## Crystals that contain phosphorus: mean nearest-neighbour distance, density, band gap and effective hole mass

This table gives calculated values of the mean nearest-neighbour distance, density, band gap and effective hole mass for 14 crystals that contain phosphorus, obtained with r2SCAN in VASP.

| crystal | structure | mean nearest-neighbour distance (Å) | density (g/cm³) | band gap (eV) | hole mass (mₑ) |
|---|---|---|---|---|---|
| K4MgAsP | R3m | 2.94 | 1.802 | 0.812 | 2.24 |
| Cs3P2Br4Cl5 | P1 | 2.63 | 3.516 | 2.093 | 1.09 |
| YGaP2 | P-4m2 | 2.49 | 3.584 | 0.509 | 0.70 |
| CsKSn2P2 | P3m1 | 2.88 | 4.117 | 0.982 | 0.47 |
| Al3Ga5P4N4 | P1 | 2.04 | 4.169 | 0.784 | 0.45 |
| Al8AsP7 | Cm | 2.37 | 2.537 | 1.809 | 0.35 |
| Al3AsP2 | I-4m2 | 2.39 | 2.837 | 1.825 | 0.33 |
| Al5In2As6P | Cm | 2.46 | 4.187 | 1.637 | 0.27 |
| Ga2BP3 | P3m1 | 2.16 | 3.882 | 1.137 | 0.25 |
| SrCaPCl | P4/mmm | 2.88 | 2.966 | 0.434 | 0.24 |
| Al4InSb4P | I-4 | 2.55 | 4.342 | 1.491 | 0.24 |
| Al2Ga4As5P | P1 | 2.42 | 4.571 | 1.499 | 0.23 |
| AlIn5As2P4 | P3m1 | 2.52 | 4.714 | 0.915 | 0.22 |
| Ga3AsP2 | I-4m2 | 2.38 | 4.550 | 1.745 | 0.19 |

The density ranges from 1.802 g/cm³ for K4MgAsP to 4.714 g/cm³ for AlIn5As2P4. There is a general tendency for the density to be lower where the effective hole mass is larger. The tendency does not hold for Al3Ga5P4N4 and SrCaPCl. The effective hole mass of Al3Ga5P4N4, 0.45 mₑ, is larger than that of SrCaPCl, 0.24 mₑ, but its density, 4.169 g/cm³, is higher than the 2.966 g/cm³ of SrCaPCl. Another exception is Cs3P2Br4Cl5. Its effective hole mass of 1.09 mₑ is larger than the 0.35 mₑ of Al8AsP7, yet its density, 3.516 g/cm³, is higher than that of Al8AsP7 (2.537 g/cm³). Among the 3 crystals that contain indium, the density averages 4.414 g/cm³, and among the others it averages 3.503 g/cm³.